## Worked example: minimum direct gap and lattice parameter a of crystals of space group Pmm2 that contain tellurium

Consider the following 7 crystals of space group Pmm2 that contain tellurium. Their minimum direct gap and lattice parameter a were calculated using SIESTA at the PBEsol level, and the results are given in the table. Unlike the other columns, the mean atomic mass needs no calculation beyond the formula itself.

```
crystal     minimum direct gap (eV)  mean atomic mass (u)   a (Å)
Zn4PTe2Br                      0.90                 78.45  4.1918
ZnBeHg2Te4                     0.56                123.25  4.3616
Zn3CdTe4                       1.07                102.37  4.3960
Mg4PTe2Br                      1.31                 57.91  4.4927
MgZnHg2Te4                     0.47                125.16  4.5614
ZnHg2PbTe4                     1.00                148.02  4.5957
MgCdHg2Te4                     0.40                131.04  4.6173
```

The lattice parameter a and the mean atomic mass broadly rise together: the crystals with a larger lattice parameter a are, for the most part, those with a higher mean atomic mass. Compare Mg4PTe2Br with ZnBeHg2Te4: Mg4PTe2Br has the larger lattice parameter a, 4.4927 Å as against 4.3616 Å, and yet its mean atomic mass (57.91 u) is lower than that of ZnBeHg2Te4 (123.25 u). Of all the crystals listed, MgCdHg2Te4 has the largest lattice parameter a (4.6173 Å) and Zn4PTe2Br the smallest (4.1918 Å).